### Point defects in crystals that contain germanium: distance to the site's neighbours and change in volume per atom

The table below lists the distance to the site's neighbours and change in volume per atom of 8 point defects in crystals that contain germanium, all calculated with r2SCAN in VASP.

```
crystal,crystal structure,defect,mean distance to neighbours (Å),change in volume (%)
WMoSi3Ge,Cm,25% Ga,2.6562,0.0
Si4Ge3Sn5,P3m1,"Al-doped, cell of 36 atoms",2.5708,0.0
ZrTiSi2Ge2,P2,25% Hf,2.8405,1.4
Mg2Ge,antifluorite,"Bi-doped, cell of 48 atoms",2.9081,1.5
SiGeSn2O8,Cmmm,"In-doped, cell of 24 atoms",2.1080,1.5
Si3Ge3N8,P-6,6.25% O,1.9212,1.7
V3Ge,Pm-3n,16.7% Mo,2.7744,2.1
CdGeAs2,Aem2,25% Sb,2.6731,3.3
```

Sorting by change in volume per atom doesn't put the distance to the site's neighbours values in any recognisable order for this table. If you take the 5 entries that contain silicon, their change in volume per atom averages 0.9 %. For the others the average is 2.3 %.